Minimum direct gap and volume per atom of crystals that contain scandium

We calculated the minimum direct gap and volume per atom of 6 crystals that contain scandium with AM05, using ABINIT 10.8.3, and collected the results in the table. The formula alone determines the mean atomic mass, so that column is not a result of the calculations.

```
crystal           minimum direct gap (eV)  mean atomic mass (u)  volume per atom (Å³)
ScAlBN3 (P3m1)                      2.708                 20.79                 10.10
ScF3 (ReO3 type)                    6.708                 25.49                 16.46
ScAgSe2 (P-3m1)                     1.005                 77.69                 20.91
K3ScCl6 (Fm-3m)                     4.086                 37.50                 32.19
Rb3ScCl6 (Fm-3m)                    4.121                 51.41                 34.69
Cs3ScCl6 (Fm-3m)                    4.130                 65.64                 37.88
```

There is a clear tendency in the table. Crystals whose mean atomic mass is higher usually have a volume per atom that is larger. Not every pair follows this. For ScAgSe2 and Rb3ScCl6 the mean atomic mass is 77.69 u and 51.41 u, and the volume per atom is 20.91 Å³ and 34.69 Å³, so ScAgSe2 has the higher mean atomic mass but the smaller volume per atom. A series in which one element moves down its group shows the volume per atom increasing at every step: K3ScCl6 32.19 Å³, Rb3ScCl6 34.69 Å³, Cs3ScCl6 37.88 Å³.